For 10 sheets that contain lead, the table gives the band gap and mean nearest-neighbour distance. These are calculated values, obtained with rev-vdW-DF2 in VASP.

```
crystal,form,band gap (eV),mean nearest-neighbour distance (Å)
CuPbO2,2 layers,0.00,2.054
Si4SnPbC4,single layer,0.00,2.028
SnPbSeS2,single layer,0.00,2.679
SnPbSe3,single layer,0.00,2.792
Pb3SeC,2 layers,0.00,2.667
Sn2Pb2TeS3,single layer,0.29,2.721
PbSe,4 layers,0.89,2.838
Pb4TeSe2S,2 layers,0.92,2.839
Pb4SeS3,single layer,0.94,2.799
PbIBr,4 layers,1.99,3.124
```

A similar mean nearest-neighbour distance does not mean a similar band gap. For SnPbSe3 and Pb4SeS3 the mean nearest-neighbour distance is 2.792 Å and 2.799 Å, but the band gap is 0.00 eV and 0.94 eV. The mean nearest-neighbour distance and the band gap tend to move in the same direction here, so crystals with a larger mean nearest-neighbour distance generally have a larger band gap. Compare SnPbSe3 and Sn2Pb2TeS3. The mean nearest-neighbour distance is larger for SnPbSe3 (2.792 Å against 2.721 Å), but the band gap of SnPbSe3 is smaller (0.00 eV against 0.29 eV), contrary to the trend. Averaged over the 4 crystals that contain tin, the band gap is 0.07 eV. For the rest of the table it is 0.79 eV.